The table below lists the density of states near the Fermi level and density of 11 crystals that contain platinum, all calculated with PBEsol in GPAW 26.7.0.

```
crystal,structure,DOS within 0.2 eV of the Fermi level (states/eV per atom),density (g/cm³)
MnCoPd3Pt3,P-4m2,1.21,14.87
Fe5CoNiPt,P4/mmm,1.01,10.49
Al4Pt2W3,C222,0.71,12.83
Al5NiCuPt2,P3m1,0.51,7.36
CoPtGe2,P2_1,0.48,11.57
CoPd4PtSi3,Pm,0.46,10.35
PtPbTeS,R3m,0.40,9.92
Pd3Pt2Si3Ge2,P3m1,0.38,9.37
Al3CoPtIr,P4mm,0.37,11.14
Al4CuPt,P4/mmm,0.36,6.06
Al3CuPt,P3m1,0.20,7.31
```

Crystals with a higher density tend to have a higher density of states near the Fermi level as well. The rule does not hold for every pair. Al3CoPtIr has a higher density than Al5NiCuPt2 (11.14 g/cm³ against 7.36 g/cm³), yet a lower density of states near the Fermi level (0.37 states/eV per atom against 0.51 states/eV per atom). The density of Fe5CoNiPt is 10.49 g/cm³, almost that of CoPd4PtSi3, 10.35 g/cm³. Their densities of states near the Fermi level, 1.01 states/eV per atom and 0.46 states/eV per atom, are clearly apart.